We calculated the maximum atomic spin moment, volume per atom and band gap on the k-point mesh of 11 crystals of space group Cc with PBE+U, using VASP. The results are shown in the table below. Gaps under 0.1 eV are given as zero. The mean atomic mass is not a result of the calculations. It follows directly from the chemical formula.

| crystal | max. spin moment of an atom (μB) | volume per atom (Å³) | gap on the k-point mesh (eV) | mean atomic mass (u) |
|---|---|---|---|---|
| Ca2CrCdO5 | 2.1 | 14.8 | 0.00 | 36 |
| FeAg4O3 | 3.8 | 15.2 | 0.32 | 67 |
| SrCoAgF6 | 3.2 | 16.0 | 0.40 | 41 |
| V3Sn2O9 | 1.1 | 14.8 | 1.27 | 38 |
| RbCd3CoF9 | 2.8 | 19.0 | 1.35 | 47 |
| V3BiO6 | 1.9 | 11.4 | 1.45 | 46 |
| V3CdPbO9 | 1.0 | 13.8 | 1.59 | 44 |
| MnP3O9 | 3.9 | 14.5 | 1.60 | 22 |
| V3Pb2O9 | 1.0 | 14.4 | 1.76 | 51 |
| Ba3SrCo2O6 | 2.6 | 17.2 | 2.29 | 59 |
| Cs2MnP2O7 | 4.6 | 20.4 | 3.45 | 41 |

The volume per atom and the maximum atomic spin moment tend to go together here. In most cases, a crystal whose volume per atom is larger also has a maximum atomic spin moment that is larger, although there can be exceptions. We can see an exception when we compare Ba3SrCo2O6 with MnP3O9. Ba3SrCo2O6 has the larger volume per atom (17.2 Å³ against 14.5 Å³), and yet its maximum atomic spin moment of 2.6 μB is smaller than the 3.9 μB of MnP3O9.

Of all the crystals in the table, Cs2MnP2O7 has the largest volume per atom, at 20.4 Å³, and V3BiO6 has the smallest volume per atom, at 11.4 Å³. If we pick out the 4 crystals that contain vanadium, their mean volume per atom comes to 13.6 Å³. The others have a mean volume per atom of 16.7 Å³.